# A look at volume per atom, Young's modulus and maximum zone-centre phonon frequency without LO shift in crystals of space group C2/m

Here are 7 crystals of space group C2/m, each with its volume per atom, Young's modulus and maximum zone-centre phonon frequency without LO shift. The numbers come from calculations with MACE-MPA-0, run in MACE.

```
crystal     volume per atom (Å³)  Young's modulus (GPa)  max. phonon at Γ, no LO shift (cm⁻¹)
HfTiZn2O6                  12.70                 183.25                                 730.4
Hf4Al6CuAu                 17.16                 210.78                                 420.9
BaZrAl8                    20.76                  71.11                                 361.8
VMoSn2S8                   21.86                  56.04                                 306.9
Al4Ga                      16.71                  61.20                                 252.5
Co5NiIr2                   12.06                 328.94                                 236.1
VPt4Mo                     15.09                 316.40                                 233.5
```

As a rule, the Young's modulus is lower where the volume per atom is larger. Compare Hf4Al6CuAu with HfTiZn2O6. The volume per atom is 17.16 Å³ for Hf4Al6CuAu and 12.70 Å³ for HfTiZn2O6. The Young's modulus is 210.78 GPa for Hf4Al6CuAu and 183.25 GPa for HfTiZn2O6. So Hf4Al6CuAu has the larger volume per atom but the higher Young's modulus. Of all the crystals here, VMoSn2S8 has the largest volume per atom, at 21.86 Å³. Co5NiIr2 has the smallest, at 12.06 Å³.